### Distance to the site's neighbours and substitution energy of gallium-doped crystals

PBEsol calculations in VASP 6.6.1 supplied the distance to the site's neighbours and substitution energy of the 13 gallium-doped crystals in the following table.

| crystal | crystal structure | defect | mean distance to neighbours (Å) | substitution energy (eV) |
|---|---|---|---|---|
| Al4CuRu | I422 | Ga-doped, cell of 24 atoms | 2.9678 | 0.2 |
| Ru2SiGe | P4/mmm | Ga-doped, cell of 32 atoms | 2.6041 | −0.4 |
| MnCo2Si | Heusler | Ga-doped, cell of 32 atoms | 2.4885 | 0.8 |
| AlCo | CsCl type | Ga-doped, cell of 32 atoms | 2.4439 | 0.6 |
| Zn3Hg3SeS5 | P3m1 | Ga-doped, cell of 36 atoms | 2.4241 | 1.0 |
| Sr2SnS4 | Ama2 | Ga-doped, cell of 28 atoms | 2.2942 | 0.7 |
| Mg2SiGeO6 | R3 | Ga-doped, cell of 40 atoms | 2.2021 | 4.7 |
| HfTiSi2C4 | P3m1 | Ga-doped, cell of 32 atoms | 2.0619 | 2.0 |
| HfSn3O8 | P2/m | Ga-doped, cell of 24 atoms | 2.0107 | 1.7 |
| SiC | wurtzite | Ga-doped, cell of 36 atoms | 1.9963 | 2.5 |
| Si4GeSnN8 | Pm | Ga-doped, cell of 28 atoms | 1.8673 | 3.7 |
| SiO2 | C2/c | Ga-doped, cell of 24 atoms | 1.8125 | 5.6 |
| C | diamond | Ga-doped, +0.5% biaxial strain in the (111) plane, cell of 32 atoms | 1.8031 | 7.7 |

The distance to the site's neighbours ranges from 1.8031 Å for Ga-doped C to 2.9678 Å for Ga-doped Al4CuRu. Sorting the table by substitution energy shows the distance to the site's neighbours decreasing for the most part. A departure from this is found for Ga-doped Mg2SiGeO6 and Ga-doped HfSn3O8. Although the substitution energy of Ga-doped Mg2SiGeO6 is higher (4.7 eV versus 1.7 eV), its distance to the site's neighbours is larger (2.2021 Å versus 2.0107 Å). Averaged over the 3 crystals that contain carbon, the distance to the site's neighbours is 1.9538 Å, against 2.3115 Å for the others.

Each defect is neutral, and its energy is referred to the pure elements as the source or sink of atoms.